**Table of density and mean nearest-neighbour distance for crystals that contain copper**

This table covers 6 crystals that contain copper. For each crystal it gives the density and mean nearest-neighbour distance. The values come from calculations with PBEsol, run in VASP.

```
crystal      structure  density (g/cm³)  mean nearest-neighbour distance (Å)
NiCuAgSn          Pmm2            9.788                               2.6248
Ni2Cu3            R-3m            9.379                               2.4666
LaNi2Cu3          Cmmm            8.555                               2.5152
CoCu2Ag3Sn6      P-3m1            8.491                               2.6397
In3CuAg           P3m1            8.296                               2.7738
KCuAs         P6_3/mmc            4.035                               2.7136
```

- The mean nearest-neighbour distance ranges from 2.4666 Å for Ni2Cu3 to 2.7738 Å for In3CuAg.
- The table shows a tendency. The density mostly falls as the mean nearest-neighbour distance grows.
- NiCuAgSn and Ni2Cu3 go against this tendency. The mean nearest-neighbour distance of NiCuAgSn is larger, at 2.6248 Å against 2.4666 Å. Yet its density is higher, at 9.788 g/cm³ against 9.379 g/cm³.